Density of states near the Fermi level and Fermi velocity in crystals of space group P4/mmm

The values in the following table are the density of states near the Fermi level and Fermi velocity of 20 crystals of space group P4/mmm. I obtained them from PBEsol calculations carried out in Quantum ESPRESSO 7.5. Before these calculations I relaxed the crystal structures with a different method, PBE. Of the quantities listed, only the mean atomic mass is not a calculated value, because it is given by the formula.

```
crystal,DOS within 0.2 eV of the Fermi level (states/eV per atom),mean atomic mass (u),mean Fermi velocity (×10⁵ m/s)
NiPt,1.5,127,3.192
TiTaMo2,1.3,105,4.388
Ti2AlCu,1.2,47,2.867
V2FePd,1.1,66,2.550
CoAgO2,1.0,50,2.199
CuPt,0.9,129,3.977
TiNbRu2,0.8,86,3.388
AlFeNi2,0.8,50,3.212
MnNi,0.7,57,3.424
NbAlCo2,0.7,59,3.804
HfVN2,0.7,64,3.727
V2CN,0.7,32,4.550
AlRu2W,0.6,103,4.831
Hg2TeS,0.5,140,6.473
MnAl2Ni,0.5,42,4.198
Al2CoRh,0.4,54,3.301
NaBi,0.4,116,10.099
HgPd,0.3,154,9.337
TaAlRu2,0.2,103,4.504
AlCuPt2,0.2,120,5.790
```

I see a general tendency for the density of states near the Fermi level to be lower in crystals whose Fermi velocity is higher. The density of states near the Fermi level of TiTaMo2 is higher than that of Al2CoRh (1.3 states/eV per atom against 0.4 states/eV per atom), even though TiTaMo2 has the higher Fermi velocity (4.388 ×10⁵ m/s against 3.301 ×10⁵ m/s). Another case that does not fit is Hg2TeS compared with TaAlRu2. With 6.473 ×10⁵ m/s against 4.504 ×10⁵ m/s, Hg2TeS has the higher Fermi velocity, and still its density of states near the Fermi level of 0.5 states/eV per atom is higher than the 0.2 states/eV per atom I obtain for TaAlRu2. No crystal here exceeds the Fermi velocity of NaBi, which is 10.099 ×10⁵ m/s, and none falls below that of CoAgO2, which is 2.199 ×10⁵ m/s.